Below are minimum direct gap, volume per atom and birefringence for 7 crystals that contain yttrium. Every value comes from PBEsol calculations done in VASP.

| crystal | structure | minimum direct gap (eV) | volume per atom (Å³) | birefringence, extraordinary less ordinary index |
|---|---|---|---|---|
| YTaGe2O8 | I-4m2 | 3.733 | 11.84 | 0.144 |
| YGaO3 | R32 | 3.333 | 11.99 | -0.080 |
| YScO3 | P3m1 | 4.026 | 12.11 | -0.066 |
| LuYO3 | R32 | 4.204 | 13.88 | -0.062 |
| YTaO4 | I-4m2 | 3.018 | 14.59 | -0.115 |
| Y2SeO2 | I4/mmm | 2.462 | 17.16 | -0.298 |
| LaYS3 | P3m1 | 2.042 | 23.99 | -0.005 |

The largest minimum direct gap in the table belongs to LuYO3 (4.204 eV), the smallest minimum direct gap to LaYS3 (2.042 eV). Crystals with a larger minimum direct gap tend to have a smaller volume per atom, though not in every case. Compared with YTaGe2O8, LuYO3 has a larger minimum direct gap, 4.204 eV against 3.733 eV, and nevertheless a larger volume per atom, 13.88 Å³ against 11.84 Å³.